The table lists the bulk modulus and formation energy of 10 crystals that contain phosphorus, calculated with PET-OMat-S in UPET 0.3.1. No calculation is needed for the mean atomic mass, which the formula fixes.

```
crystal            bulk modulus (GPa)  mean atomic mass (u)  formation energy (eV/atom)
InBAsP (R3m)                     73.2                    58                        0.12
AlGaBiP (P1)                     50.3                    84                       -0.11
In4SbAs2P (Pmm2)                 46.5                    95                       -0.19
GaP (R-3m)                       66.9                    50                       -0.29
Ga5InAs2P4 (Cm)                  65.6                    61                       -0.34
GaP (zinc blende)                75.0                    50                       -0.42
Al3InAs2P2 (Pm)                  68.8                    51                       -0.46
Al3GaInP5 (R3m)                  75.5                    42                       -0.49
CrP (Pnma)                      162.3                    41                       -0.56
HfTiCuP3 (Pmm2)                 120.2                    64                       -0.70
```

CrP has the highest bulk modulus in the table (162.3 GPa). The lowest belongs to In4SbAs2P (46.5 GPa). As a rule, the formation energy is lower where the bulk modulus is higher, with some exceptions. Compared with Ga5InAs2P4, InBAsP has the higher bulk modulus (73.2 GPa against 65.6 GPa) and still the higher formation energy (0.12 eV/atom against -0.34 eV/atom).